We look at 10 films with (010) faces. The table gives their surface energy and mean nearest-neighbour distance. The values were calculated in MACE with MACE-MPA-0.

```
crystal,crystal structure,film,surface energy (J/m²),mean nearest-neighbour distance (Å)
AlIn2Cu3O6(010),C2/m,9.5 Å,1.0,1.91
Pt3Ge(010),C2/m,11.7 Å,1.6,2.50
AlNiCu(010),Cm,4.1 Å,1.7,2.45
ZrGa2(010),Cmmm,6.5 Å,1.3,2.82
GaIn3N4(010),Cm,6.9 Å,1.3,2.03
Ta4V(010),Fmmm,6.9 Å,2.2,2.75
GeSnN2(010),Ima2,11.5 Å,0.7,1.95
MgSnO2(010),P2_1/m,3.5 Å,0.7,2.02
Sc3Al2N5(010),Immm,8.9 Å,1.1,2.10
NiPdSiGe(010),Pmc2_1,11.8 Å,1.4,2.38
```

There is a trend. A higher surface energy tends to go with a larger mean nearest-neighbour distance. Not every pair follows the trend. Take AlNiCu(010) and ZrGa2(010), with a surface energy of 1.7 J/m² and 1.3 J/m². The mean nearest-neighbour distance values are 2.45 Å and 2.82 Å. So the mean nearest-neighbour distance of AlNiCu(010) is smaller, against the trend. Of all the crystals, ZrGa2(010) has the largest mean nearest-neighbour distance. It is 2.82 Å. At the other end stands AlIn2Cu3O6(010), with 1.91 Å.